**Point defects in crystals that contain indium: maximum gap near the Fermi level and defect formation energy**

The table below lists the maximum gap near the Fermi level and defect formation energy of 19 point defects in crystals that contain indium, calculated with PBE in Quantum ESPRESSO.

```
crystal,crystal structure,defect,max. gap near the Fermi level (eV),defect formation energy (eV)
Al3In3As5P,Pmm2,"As-on-In antisite (site 2 of 3), cell of 24 atoms",0.35,1.6
GaInN2,P-4m2,"Ga-on-In antisite, cell of 32 atoms",0.24,-1.0
AlGaIn2N4,Pm,"Ga interstitial, cell of 33 atoms",0.83,4.9
Al3InN4,P-43m,"Al-on-In antisite, cell of 32 atoms",2.44,-3.2
In2CdSe4,P-42m,"O interstitial, cell of 29 atoms",0.85,-0.2
Al3Ga2InN6,Cm,"In-on-Ga antisite (site 2 of 2), cell of 36 atoms",1.94,1.3
Y2InN3,Immm,"In vacancy, cell of 29 atoms",1.16,4.5
AlIn3N4,R3m,"N vacancy (site 3 of 4), cell of 31 atoms",0.64,1.9
Al3Ga2InAs6,Cm,"O interstitial, cell of 25 atoms",0.70,-1.5
Al2GaInO6,Cm,"H interstitial, cell of 31 atoms",2.40,1.4
GaInO3,R-3,"H interstitial, cell of 41 atoms",1.41,0.8
Y2Sc2InN5,C2/m,"N vacancy (next to 2 In, 1 Sc and 3 Y), cell of 29 atoms",0.38,2.2
Al3GaIn2N6,P3m1,"Ga-on-In antisite (site 1 of 2), cell of 36 atoms",0.88,-1.5
AlGa5In2N8,Pm,"N vacancy (site 8 of 8), cell of 31 atoms",0.86,3.5
Al2GaInN4,P-42m,"N-on-Al antisite, cell of 32 atoms",0.56,8.6
AlGaInN3,P3m1,"In-on-Ga antisite, −1.5% biaxial strain in the (0001) plane, cell of 24 atoms",0.74,1.6
ZnIn2O4,spinel,"Zn-on-In antisite, cell of 28 atoms",0.92,2.2
Y9Sc2InN12,C2/m,"Sc-on-Y antisite (site 2 of 4), cell of 24 atoms",0.50,-0.1
Sc4InN5,C2/m,"O interstitial, cell of 31 atoms",1.15,0.8
```

No clear trend linked the maximum gap near the Fermi level to the defect formation energy in this set of crystals.

Each defect was neutral, and atoms were exchanged with the pure elements in computing its energy.